**Crystals that contain carbon: calculated formation energy, density and volume per atom**

Here we present formation energy, density and volume per atom for 11 crystals that contain carbon, all calculated with PBEsol in the unnamed code.

```
crystal             formation energy (eV/atom)  density (g/cm³)  volume per atom (Å³)
NbSi4C5 (I-4m2)                          -0.04              4.0                 11.07
Ti5C2N3 (R-3m)                           -1.55              5.3                  9.53
Ta3Nb4VC2N6 (Cm)                         -1.07             10.6                 10.53
Si2Ge2PbC (Cm)                            0.46              5.9                 19.83
Nb4SiC3 (P6_3/mmc)                       -0.64              7.3                 12.33
Si2Ge3C7 (Cm)                             0.65              4.3                 11.49
Si5GeC6 (P3m1)                           -0.16              3.7                 10.59
Ta2W3CN4 (I4/mmm)                        -0.47             15.5                 10.53
PrBC (I4mm)                               0.17              6.1                 14.97
TiAl2W3C2 (P3m1)                         -0.28             10.7                 13.09
Si7C (R3m)                                0.23              2.5                 17.52
```

Crystals with a higher formation energy tend to have a larger volume per atom as well. Compare Si2Ge3C7 and PrBC: the formation energy is higher for Si2Ge3C7 (0.65 eV/atom against 0.17 eV/atom), while the volume per atom of Si2Ge3C7 is smaller (11.49 Å³ against 14.97 Å³). At the two ends of the volume per atom range sit Si2Ge2PbC, with 19.83 Å³, and Ti5C2N3, with 9.53 Å³.